For 9 crystals of space group P6_3mc that contain tellurium, the following table gives the density, lattice parameter a and minimum direct gap. All values were calculated with LDA, using SIESTA 5.4.2.

```
crystal,density (g/cm³),a (Å),minimum direct gap (eV)
Ga4TeSe3,5.31,3.83,0.38
BiTeF,7.57,4.13,1.35
WTeSe,9.90,3.39,1.37
MgTe,3.84,4.53,2.45
CuTeCN,4.00,4.25,1.52
CdTe,6.01,4.54,0.72
WTeS,9.48,3.31,1.44
MoTeSe,7.65,3.39,1.28
Cd3Te2Se,6.07,4.42,0.30
```

By and large, the lattice parameter a falls as the density rises in this table, so that a higher density usually means a smaller lattice parameter a. Compare CdTe with CuTeCN. The density of CdTe is 6.01 g/cm³, that of CuTeCN 4.00 g/cm³, and yet the lattice parameter a of CdTe (4.54 Å) is larger than that of CuTeCN (4.25 Å).